# Table of volume per atom and density of states near the Fermi level for crystals of space group R-3m

Below are the volume per atom and density of states near the Fermi level of 14 crystals of space group R-3m. Each value was computed with LDA in SIESTA.

| crystal | volume per atom (Å³) | DOS within 0.2 eV of the Fermi level (states/eV per atom) |
|---|---|---|
| Al2Te2Se | 24.32 | 0.27 |
| GaAlAs2 | 18.41 | 0.49 |
| In2Te3 | 29.15 | 0.27 |
| NbInS4 | 19.42 | 0.49 |
| LiSn2As2 | 22.49 | 0.30 |
| Y2C | 21.61 | 0.92 |
| NaSn2As2 | 24.89 | 0.33 |
| NbVC2 | 9.82 | 0.42 |
| Zr2NO | 11.65 | 0.37 |
| GaSbN2 | 12.15 | 0.16 |
| HfWC2 | 10.89 | 0.27 |
| NbNi | 13.73 | 0.97 |
| Hg2TeSe | 24.30 | 0.52 |
| CuO2 | 9.17 | 0.77 |

The volume per atom is largest for In2Te3 (29.15 Å³) and smallest for CuO2 (9.17 Å³). The table shows no clear relation between density of states near the Fermi level and volume per atom. Of the crystals in the table, 3 contain tellurium. Their mean volume per atom is 25.92 Å³, against 15.84 Å³ for the remaining crystals.